**The effective hole mass, minimum direct gap and density of crystals that contain arsenic**

This section turns to 7 crystals that contain arsenic, whose effective hole mass, minimum direct gap and density were computed with r2SCAN as implemented in VASP 6.6.1 and are listed in the table that follows.

| crystal | hole mass (mₑ) | minimum direct gap (eV) | density (g/cm³) |
|---|---|---|---|
| Sn2AsP (R3m) | 0.534 | 1.432 | 4.31 |
| Al8Sb4As3P (C2) | 0.280 | 1.526 | 3.88 |
| ScNiAs (half-Heusler) | 0.272 | 1.348 | 6.08 |
| Al2GaAs3 (I-4m2) | 0.219 | 1.742 | 4.22 |
| Al5InSb5As (Cm) | 0.188 | 0.960 | 4.43 |
| Al4Bi2SbAs (P-42m) | 0.124 | 0.763 | 5.19 |
| AlGaIn2Sb2As2 (Cm) | 0.079 | 0.327 | 5.21 |

The minimum direct gap and the density tend to run in opposite directions here: a larger minimum direct gap usually goes together with a lower density. ScNiAs runs against this tendency: its minimum direct gap of 1.348 eV is larger than that of Al4Bi2SbAs (0.763 eV), yet its density, 6.08 g/cm³, is higher than the 5.19 g/cm³ found for Al4Bi2SbAs. The highest density in the table is found for ScNiAs, namely 6.08 g/cm³, and the lowest for Al8Sb4As3P, namely 3.88 g/cm³.